## Minimum direct gap, ionisation energy and electron affinity across a set of films that contain antimony

We have now calculated the minimum direct gap, ionisation energy and electron affinity for 11 films that contain antimony, using PBEsol in CP2K 2026.2, and the results are collected in the table. For the geometry, we relied on structures relaxed earlier with r2SCAN.

| crystal | crystal structure | film | minimum direct gap (eV) | ionisation energy (eV) | electron affinity (eV) |
|---|---|---|---|---|---|
| BaSrCa2Sb2O(100) | I4mm | 4.8 Å | 0.880 | 2.409 | 1.5 |
| BaCdSbF(100) | P4/nmm | 6.8 Å | 0.445 | 3.174 | 2.8 |
| Ge2Sb2Te5(010) | Cm | 6.0 Å | 0.804 | 4.665 | 3.9 |
| AlGa4Sb2As3(11-20) | R3m | 8.3 Å | 1.075 | 4.724 | 3.9 |
| Al2SbAs(11-20) | P3m1 | 12.5 Å | 1.102 | 4.816 | 3.9 |
| Al4GaSb5(100) | Imm2 | 8.7 Å | 0.707 | 4.864 | 4.2 |
| Al3Ga2Sb4P(11-20) | R3m | 8.5 Å | 1.140 | 4.902 | 4.2 |
| Al4GaSb2As3(11-20) | R3m | 8.3 Å | 1.202 | 5.011 | 4.2 |
| Al3SbPN(010) | Cm | 5.4 Å | 0.503 | 5.017 | 4.7 |
| Ga2SbAs(11-20) | P3m1 | 4.2 Å | 1.468 | 5.297 | 3.8 |
| LiSbO3(11-20) | R-3 | 10.4 Å | 2.153 | 7.450 | 5.3 |

Where the electron affinity is larger, the ionisation energy is usually higher too. Compare Al4GaSb5(100) with Ga2SbAs(11-20). The electron affinity is larger for Al4GaSb5(100) (4.2 eV against 3.8 eV), but the ionisation energy of Al4GaSb5(100) is lower (4.864 eV against 5.297 eV). The ionisation energy is highest for LiSbO3(11-20) and lowest for BaSrCa2Sb2O(100), with values of 7.450 eV and 2.409 eV.